**Volume per atom and band gap of crystals with the zinc-blende structure**

Here we look at 6 crystals with the zinc-blende structure. For each of them the table gives the volume per atom and band gap, calculated with PBE+SOC in the unnamed code.

```
crystal  volume per atom (Å³)  band gap (eV)
BAs                      13.9            1.1
SrO                      22.1            2.5
BeTe                     22.7            1.7
CdS                      26.0            1.0
CuI                      28.1            0.9
GaSb                     30.0            0.0
```

The volume per atom of GaSb, 30.0 Å³, is the largest in the table, while that of BAs, 13.9 Å³, is the smallest. If we compare the volume per atom with the band gap, we see a general tendency for a larger volume per atom to come with a smaller band gap. We should not read too much into this tendency. For SrO the volume per atom is 22.1 Å³ and for BAs it is 13.9 Å³, so SrO has the larger volume per atom. Its band gap, however, is larger, at 2.5 eV against 1.1 eV.